**Worked example with crystals that contain phosphorus: minimum optical phonon frequency and elastic constant C13**

In this example, UPET 0.3.1 and PET-OMAD-S were used to calculate the minimum optical phonon frequency and elastic constant C13 for 8 crystals that contain phosphorus, and the results are collected in the table below. The mean atomic mass in the table is not a calculated result. It follows directly from the chemical formula.

| crystal | structure | mean atomic mass (u) | min. optical phonon at Γ (cm⁻¹) | C13 (GPa) |
|---|---|---|---|---|
| Ag2PbAsP | P4mm | 106 | 41 | 42 |
| Ga5AsP4 | R3m | 55 | 48 | 37 |
| B2PN | R3m | 17 | 289 | 103 |
| NaTi2PC | P4mm | 32 | 107 | 17 |
| TaNbP2 | P-6 | 84 | -27 | 107 |
| Ca6AsPCl6 | P4/mmm | 40 | 61 | 14 |
| Zr3Si3P8 | P-6 | 43 | -145 | 38 |
| RbTi2PC | P4mm | 45 | 64 | 22 |

As a general pattern, the minimum optical phonon frequency tends to be lower where the mean atomic mass is higher. Some crystals may not follow it. Looking closely, Ag2PbAsP and Zr3Si3P8 do not fit the pattern. The mean atomic mass is 106 u for Ag2PbAsP and 43 u for Zr3Si3P8, while the minimum optical phonon frequency is 41 cm⁻¹ for Ag2PbAsP and -145 cm⁻¹ for Zr3Si3P8, so the minimum optical phonon frequency of Ag2PbAsP is higher. Among these crystals, B2PN has the highest minimum optical phonon frequency (289 cm⁻¹). The lowest value, -145 cm⁻¹, is found for Zr3Si3P8.

Whenever a phonon frequency in the table is negative, read it as an imaginary frequency. This means that the structure, as given, is not stable.